Here we look at 11 point defects in crystals that contain titanium. For each one, PBE calculations in VASP gave the density of states near the Fermi level, defect formation energy and maximum shift of a host atom shown in the table.

```
crystal	crystal structure	defect	DOS within 0.4 eV of the Fermi level (states/eV per atom)	defect formation energy (eV)	max. shift of a host atom (Å)
TiCdNiTe4	–	Cd-on-Te antisite (next to 3 Ni and 3 Ti), sheet, cell of 28 atoms	0.8	1.03	0.192
Ti6GaBSb	P-6	H interstitial, cell of 28 atoms	0.7	-0.66	0.094
TiAl3Ni2	P-3m1	Al-on-Ni antisite, cell of 24 atoms	0.7	0.60	0.137
TiAl2	Cmmm	Ti vacancy, cell of 35 atoms	0.5	2.07	0.119
HfTi2N3	P-3m1	Ti-on-Hf antisite, cell of 24 atoms	0.4	-0.02	0.048
Ti3CN2	P-3m1	N-on-C antisite, cell of 24 atoms	0.4	-1.63	0.014
ZrTiN2	R-3m	N interstitial, cell of 29 atoms	0.4	3.73	0.652
Ti3Ta3C4N2	P4mm	N vacancy (next to 2 Ta and 4 Ti), cell of 47 atoms	0.4	1.95	0.104
Hf2TiCN2	Imm2	N-on-C antisite, cell of 30 atoms	0.3	-1.38	0.041
HfTiN2	Cmmm	Hf vacancy (site 2 of 2), cell of 23 atoms	0.3	2.85	0.172
TiVO4	Cmmm	Ti vacancy, +1% biaxial strain in the (001) plane, cell of 23 atoms	0.1	7.69	0.274
```

Crystals with a higher defect formation energy mostly have a larger maximum shift of a host atom as well. Not every pair follows this. For the Ti vacancy in TiAl2 and the Cd-on-Te antisite in TiCdNiTe4 the defect formation energy is 2.07 eV and 1.03 eV, and the maximum shift of a host atom is 0.119 Å and 0.192 Å, so the Ti vacancy in TiAl2 has the higher defect formation energy but the smaller maximum shift of a host atom. The N interstitial in ZrTiN2 has the largest maximum shift of a host atom, 0.652 Å, and the N-on-C antisite in Ti3CN2 the smallest, 0.014 Å.